Films with (110) faces: electron affinity, ionisation energy and minimum direct gap

What follows is a table of 13 films with (110) faces. The electron affinity, ionisation energy and minimum direct gap in it were calculated at the LDA level with VASP.

```
crystal,crystal structure,film,electron affinity (eV),ionisation energy (eV),minimum direct gap (eV)
CsCl(110),–,"8 Å, Cs at the surface",1.2,5.637,4.42
PbSe(110),rock salt,4.4 Å,3.5,4.959,1.67
ZnTe(110),zinc blende,4.2 Å,3.2,5.489,2.31
In3AsP2(110),–,"12 Å, As at the surface",4.2,5.117,0.92
KNaH2(110),P4/mmm,10.3 Å,1.4,3.908,2.74
Al2Ga3N5(110),–,"8 Å, Al at the surface",3.9,5.559,2.02
ScAl2GaN4(110),–,"8 Å, Ga at the surface",4.0,5.175,1.30
InCuTe2(110),I-42d,8.7 Å,4.1,4.847,0.78
SiC(110),zinc blende,"6.1 Å, H-capped",3.0,5.314,2.36
InSb(110),zinc blende,13.7 Å,4.2,4.695,0.51
CdTe(110),zinc blende,4.5 Å,3.6,5.504,1.92
BN(110),zinc blende,16.7 Å,4.5,6.951,2.89
K3Sb(110),Fm-3m,8.7 Å,2.9,3.083,0.30
```

Of all the entries, K3Sb(110) has the smallest minimum direct gap (0.30 eV), while CsCl(110) has the largest (4.42 eV). As a rough rule, crystals with a larger minimum direct gap here also tend to have a higher ionisation energy, though not in every case. Compare KNaH2(110) with ScAl2GaN4(110). Although KNaH2(110) has the larger minimum direct gap, 2.74 eV against 1.30 eV, its ionisation energy of 3.908 eV is lower than that of ScAl2GaN4(110), 5.175 eV. The mean minimum direct gap is 0.74 eV for the 3 crystals that contain indium and 2.19 eV for all the others.